### Elastic constant C44 and volume per atom for a set of elemental crystals

Listed here are 12 elemental crystals together with their elastic constant C44 and volume per atom. The calculations used PET-MAD-S 1.6 as implemented in UPET.

| crystal | structure | C44 (GPa) | volume per atom (Å³) |
|---|---|---|---|
| Ag | P6_3/mmc | 26 | 17.461 |
| C | diamond | 521 | 5.623 |
| In | I4/mmm | 4 | 26.015 |
| Ti | P6/mmm | 50 | 17.124 |
| Re | fcc | 212 | 14.736 |
| Sr | bcc | 12 | 55.735 |
| Na | hcp | 1 | 37.817 |
| Te | P3_221 | 23 | 36.527 |
| Th | fcc | 45 | 30.699 |
| Te | Pm-3m | 2 | 32.430 |
| Ir | fcc | 206 | 14.295 |
| Te | P3_121 | 23 | 36.518 |

At the top of the range in elastic constant C44 stands C with 521 GPa. At the bottom stands Na with 1 GPa. On the whole, volume per atom runs against elastic constant C44: where the elastic constant C44 is higher, the volume per atom tends to be smaller. Te (P3_221) and In go against this: Te (P3_221) has the higher elastic constant C44 of the two (23 GPa against 4 GPa), yet its volume per atom is larger, 36.527 Å³ against 26.015 Å³.